Using VASP 6.6.1, we computed the formation energy, volume per atom and density of 13 crystals that contain molybdenum at the r2SCAN level. The results are listed in the table. The mean atomic mass listed in the table is not a calculated quantity but follows directly from the chemical formula.

| crystal | structure | mean atomic mass (u) | formation energy (eV/atom) | volume per atom (Å³) | density (g/cm³) |
|---|---|---|---|---|---|
| BaMoSe4 | I4_1/a | 91.53 | -1.001 | 32.48 | 4.68 |
| MoSiN2 | P6_3/mmc | 38.01 | -0.085 | 8.99 | 7.02 |
| Ti4Ta2NbMoC8 | Pm | 52.39 | -0.811 | 10.59 | 8.21 |
| Ti2WMoCN | Imm2 | 66.92 | -0.666 | 12.58 | 8.83 |
| WMoSi2Ge2 | Cm | 80.20 | -0.160 | 14.22 | 9.37 |
| NiPd2MoGe2 | P-4m2 | 85.46 | -0.124 | 14.83 | 9.57 |
| Co5Mo3 | R32 | 72.81 | 0.297 | 12.19 | 9.92 |
| RhMo3 | Pm-3n | 97.69 | 0.013 | 15.26 | 10.63 |
| Ta2Nb2WMoC3N3 | Cm | 75.46 | -0.749 | 10.61 | 11.81 |
| Ta4MoC5 | R-3m | 87.98 | -0.554 | 11.00 | 13.28 |
| TiTa8NbMo2 | P-1 | 148.36 | -0.053 | 17.56 | 14.03 |
| AlPt2Mo | Pmm2 | 128.27 | -0.543 | 14.97 | 14.23 |
| W5Mo3 | R32 | 150.88 | 0.101 | 16.10 | 15.56 |

Of all entries, the volume per atom is largest for BaMoSe4, at 32.48 Å³, and smallest for MoSiN2, at 8.99 Å³. A larger volume per atom is, for most of the crystals, accompanied by a higher mean atomic mass. For BaMoSe4 and AlPt2Mo the trend is reversed: BaMoSe4 has the larger volume per atom of the two (32.48 Å³ against 14.97 Å³), while its mean atomic mass is lower (91.53 u against 128.27 u). The mean volume per atom is 10.73 Å³ among the 3 crystals that contain nitrogen and 15.92 Å³ among the remaining ones.